## Log entry, crystals that contain cobalt: density, formation energy and volume per atom

We ran vdW-DF-C09 calculations in SIESTA 5.4.2 on 13 crystals that contain cobalt and collected their density, formation energy and volume per atom in the table below. We list the mean atomic mass for reference only, since it comes from the formula and not from the calculations.

```
crystal,structure,mean atomic mass (u),density (g/cm³),formation energy (eV/atom),volume per atom (Å³)
CoPt,P4/mmm,127.0,16.23,-0.065,12.993
CoPt,R-3m,127.0,16.06,-0.006,13.136
Co2NiIr,Pmm2,92.2,13.27,0.021,11.540
CoPtIr2Si4,Pm,93.8,11.23,-0.644,13.878
CoCuAuSn,P3m1,109.5,10.93,0.267,16.639
CoPtSeO,R3m,87.2,10.55,-0.334,13.733
CoCu3,P4/mmm,62.4,9.23,0.184,11.229
Co2NiPdSn4,P-3m1,94.7,8.89,-0.152,17.686
Al8CoRh2IrRu4,Cmmm,67.3,8.47,-0.777,13.198
LaCoNiGe2,P4/mmm,80.4,7.88,-0.634,16.942
Al3In3Co2Ag2,Pm,75.9,7.13,-0.104,17.672
CoPdRu2Si8,R3m,49.3,5.56,-0.300,14.738
VCoO4,Cmmm,29.0,5.31,-2.018,9.054
```

The volume per atom ranges from 9.054 Å³ for VCoO4 up to 17.686 Å³ for Co2NiPdSn4. We see no clear connection between the density and the volume per atom in these crystals. We get the density by dividing the mean atomic mass in u by the volume per atom in Å³. The factor 1.6605 converts the result to g/cm³.